Calculated band gaps of crystals of three elements

We calculate the band gaps of 12 crystals of three elements with G0W0@PBEsol, using VASP 6.6.1, and collect the results in the table below. The structures come from a prior relaxation with PBEsol. We compute the mean atomic mass from the formula rather than from the simulations.

| crystal | structure | mean atomic mass (u) | band gap (eV) |
|---|---|---|---|
| FeAsI | Pmn2_1 | 85.9 | 0.54 |
| CaMg2Sb2 | P-3m1 | 66.4 | 1.42 |
| Al2SbAs | P3m1 | 62.7 | 1.04 |
| Al3Sb2P | I-4m2 | 59.2 | 1.45 |
| Ga2InN3 | P-3m1 | 49.4 | 1.23 |
| AlAgO2 | P6_3/mmc | 41.7 | 2.77 |
| LiInO2 | P6_3/mmc | 38.4 | 3.24 |
| ZrGe3O8 | P2/m | 36.4 | 3.22 |
| V2ZnO6 | C2/m | 29.3 | 3.86 |
| KHF2 | I4/mcm | 19.5 | 11.28 |
| Na3LiF4 | Pm-3m | 19.0 | 11.05 |
| NaBH4 | P4_2/nmc | 6.3 | 9.06 |

Crystals with a higher mean atomic mass mostly have a smaller band gap. A case that does not fit is the comparison of KHF2 (mean atomic mass 19.5 u, band gap 11.28 eV) with NaBH4 (mean atomic mass 6.3 u, band gap 9.06 eV), where the higher mean atomic mass is accompanied by a larger band gap. The band gap spans from 0.54 eV for FeAsI to 11.28 eV for KHF2.